## Elastic constant C11, Debye temperature, shear modulus and Poisson's ratio of crystals that contain oxygen from calculation

Using SevenNet with SevenNet-0, the elastic constant C11, Debye temperature, shear modulus and Poisson's ratio were calculated for 18 crystals that contain oxygen, and the table below presents them side by side.

```
crystal        structure  C11 (GPa)  elastic Debye temperature (K)  shear modulus (GPa)  Poisson's ratio
MgSiO3               R-3        410                         866.52               109.88             0.25
SiSn3O8              R-3        394                         598.71               105.25             0.29
Ba2ZrTiO6           P4mm        268                         498.25                78.92             0.25
BaSn2PbO6         P4/mmm        257                         430.06                78.02             0.27
HfTiSiGeO8         I-4m2        342                         553.61                77.84             0.33
YScGa2O6           P-3m1        244                         540.47                70.34             0.32
MgMnO3               R-3        253                         612.78                66.29             0.31
Hf2SiSnO8          I-4m2        314                         426.38                61.55             0.36
Mg4SiGeO8           P3m1        151                         593.24                55.48             0.28
NaPbO2            P4/mmm        120                         341.08                47.93             0.25
MnCoO3               R-3        206                         460.93                47.39             0.34
HfTiSO              P3m1        158                         330.51                47.02             0.30
Li7TiO6               R3        129                         616.43                37.35             0.29
Ba2Ca2Zn3HgO8     P4/mmm        151                         324.04                34.62             0.30
BaHfO2               R3m        129                         212.64                21.13             0.38
Ba2Pt3O8            R-3m        145                         212.22                19.84             0.40
SiPbO4             F-43m         65                         217.00                11.72             0.40
Ag3SbO4            P-43n         93                         172.52                10.93             0.43
```

The table suggests that the elastic constant C11 follows the shear modulus in the same direction, so that a higher shear modulus generally goes along with a higher elastic constant C11. A counterexample is provided by NaPbO2, whose shear modulus of 47.93 GPa is higher than the 34.62 GPa of Ba2Ca2Zn3HgO8, while its elastic constant C11 (120 GPa) is nevertheless lower than the 151 GPa of Ba2Ca2Zn3HgO8. The two ends of the table in shear modulus are MgSiO3, with 109.88 GPa, and Ag3SbO4, with 10.93 GPa, the former having the highest shear modulus and the latter the lowest shear modulus.